Below are LDA (VWN) values of densities of states near the Fermi level for 9 crystals that contain gold, obtained with FLEUR. All crystal structures had been relaxed with PBEsol prior to these calculations. Mean atomic masses are taken from the formulas rather than computed.

| crystal | mean atomic mass (u) | DOS within 0.2 eV of the Fermi level (states/eV per atom) |
|---|---|---|
| Cu6Au (R-3m) | 82.6 | 0.299 |
| Ni4CuAuSn2 (R-3m) | 91.6 | 0.508 |
| Al5CuAu4 (P-6m2) | 98.6 | 0.403 |
| CuAuSn (I4/mmm) | 126.4 | 0.300 |
| V4Au5 (I4/mmm) | 132.1 | 0.791 |
| NaAu2 (cubic Laves) | 139.0 | 0.233 |
| AgAu4PdSn2 (R3m) | 154.9 | 0.308 |
| Au2Sb (P4/nmm) | 171.9 | 0.444 |
| Au3Hg2 (C2/m) | 198.4 | 0.277 |

The density of states near the Fermi level appears unrelated to the mean atomic mass within this set. The density of states near the Fermi level ranges from 0.233 states/eV per atom for NaAu2 to 0.791 states/eV per atom for V4Au5.